The table lists the densities of 11 crystals of space group P4/nmm, as calculated with MACE-MPA-0 in MACE. The column of mean atomic masses is taken from the formulas and does not stem from the calculations.

```
crystal     mean atomic mass (u)  density (g/cm³)
BaCaLuAsO6                 52.33             6.63
YTiSi                      54.95             4.50
FeNi                       57.27             8.25
YMnSi                      57.31             5.09
TiGe                       60.25             6.08
NaAgSe                     69.94             5.21
TiRuGe                     73.86             7.62
NdBrO                      80.05             6.40
GaAuTe2                   130.47             8.63
TaNb                      136.93            12.42
IrRu                      146.64            17.16
```

The density ranges from 4.50 g/cm³ for YTiSi to 17.16 g/cm³ for IrRu. Where the mean atomic mass is higher, the density is, as a rule, higher too. This tendency is not followed by YMnSi and BaCaLuAsO6. Although YMnSi has the higher mean atomic mass (57.31 u against 52.33 u), its density is lower (5.09 g/cm³ against 6.63 g/cm³). Density is given by the mean atomic mass divided by the volume per atom. For YMnSi, the heavier atoms are more than offset by a volume per atom of 18.711 Å³, against 13.112 Å³ for BaCaLuAsO6, so YMnSi is less dense than BaCaLuAsO6.